Table of ionisation energy, band gap and surface energy for films that contain silicon

This table collects our HSE06 results for the ionisation energy, band gap and surface energy of 8 films that contain silicon. We run all calculations in the unnamed code.

| crystal | crystal structure | film | ionisation energy (eV) | band gap (eV) | surface energy (J/m²) |
|---|---|---|---|---|---|
| SiO2(101) | rutile | 9.0 Å | 8.14 | 6.1 | 2.0 |
| ZnSiO3(11-20) | R-3 | 4.8 Å | 7.95 | 4.6 | 1.1 |
| CdSiN2(010) | Pna2_1 | 10.0 Å | 6.19 | 2.6 | 1.8 |
| Cu2SiS3(110) | Cmc2_1 | 10.9 Å | 6.04 | 2.5 | 0.4 |
| Ag2SiSe3(100) | Cmc2_1 | 18.0 Å | 5.92 | 1.9 | 0.1 |
| Ag2SiTe3(010) | Cmc2_1 | 3.8 Å | 5.65 | 2.0 | 0.2 |
| Cd2SiSnP4(100) | I-4 | 5.8 Å | 5.04 | 1.4 | 0.7 |
| Sr3SiO(001) | Pnma | 14.1 Å | 1.88 | 0.4 | 0.6 |

- In most cases, a larger band gap goes with a higher ionisation energy.
- The tendency does not hold for Ag2SiTe3(010) and Ag2SiSe3(100). Although Ag2SiTe3(010) has the larger band gap of the two, 2.0 eV against 1.9 eV, its ionisation energy of 5.65 eV is lower than the 5.92 eV of Ag2SiSe3(100).
- We split the table into the 3 crystals that contain oxygen and the others. The mean band gap is 3.7 eV for the first group and 2.1 eV for the second.
- The band gap is largest for SiO2(101), at 6.1 eV, and smallest for Sr3SiO(001), at 0.4 eV.